Listed here are 11 crystals of two elements together with their volume per atom, longitudinal speed of sound, Fermi velocity and elastic constant C11. The values were computed with PBEsol in GPAW.

| crystal | structure | volume per atom (Å³) | longitudinal speed of sound (km/s) | mean Fermi velocity (×10⁵ m/s) | C11 (GPa) |
|---|---|---|---|---|---|
| VB2 | P6/mmm | 7.719 | 11.055 | 4.969 | 707 |
| Co2P | antifluorite | 11.145 | 7.390 | 4.743 | 463 |
| VS | I4_1md | 12.857 | 8.032 | 2.775 | 363 |
| Fe3Sn | Cu3Au type | 13.170 | 5.431 | 2.494 | 222 |
| SnC | rock salt | 13.264 | 6.000 | 6.672 | 270 |
| AgMo3 | Cu3Au type | 15.353 | 5.930 | 6.266 | 305 |
| V2In | I4/mmm | 15.572 | 5.897 | 3.368 | 246 |
| NiAu3 | Cu3Au type | 15.644 | 3.603 | 4.714 | 205 |
| CuSe | rock salt | 16.141 | 4.594 | 8.585 | 202 |
| TaCd3 | Cu3Au type | 18.729 | 4.117 | 5.499 | 171 |
| WS3 | ReO3 type | 24.968 | 5.914 | 5.421 | 239 |

In general, the elastic constant C11 is higher where the longitudinal speed of sound is higher. VS and Co2P do not follow the tendency. The longitudinal speed of sound is 8.032 km/s for VS and 7.390 km/s for Co2P, so higher for VS, while the elastic constant C11 of VS (363 GPa) is lower than that of Co2P (463 GPa). Averaged over the 3 crystals that contain vanadium, the longitudinal speed of sound is 8.328 km/s, against 5.372 km/s for the remaining crystals.